### Calculated maximum atomic spin moment and formation energy of crystals of space group Im-3m

For 11 crystals of space group Im-3m, the maximum atomic spin moment and formation energy were calculated with PBE in VASP. The results follow. Mean atomic mass is determined by the formula and was not calculated.

| crystal | mean atomic mass (u) | max. spin moment of an atom (μB) | formation energy (eV/atom) |
|---|---|---|---|
| MnAl3Ni4 | 46.3 | 3.30 | -0.52 |
| Cr4Ir7Ge6 | 117.0 | 3.18 | -0.15 |
| Mn4Co6IrSi6 | 54.9 | 3.13 | -0.41 |
| Fe5Mo3 | 70.9 | 2.41 | 0.16 |
| Zn4Fe3Cu | 61.6 | 2.40 | 0.13 |
| Co3NiPt4 | 127.0 | 2.03 | 0.06 |
| Y3Al2Fe6 | 59.6 | 1.96 | -0.18 |
| Y3Ga2Co6 | 69.1 | 0.93 | -0.32 |
| Hf4Co3Ni | 118.7 | 0.90 | -0.40 |
| Ti4Fe3Co | 52.2 | 0.73 | -0.42 |
| Zr3Ga2Co6 | 69.7 | 0.00 | -0.44 |

- The maximum atomic spin moment ranges from 0.00 μB for Zr3Ga2Co6 to 3.30 μB for MnAl3Ni4.
- Knowing the maximum atomic spin moment of a crystal in this table says little about its formation energy.
- Dividing the table by whether the crystals contain cobalt gives 6 crystals with a mean maximum atomic spin moment of 1.29 μB and a remainder with a mean of 2.65 μB.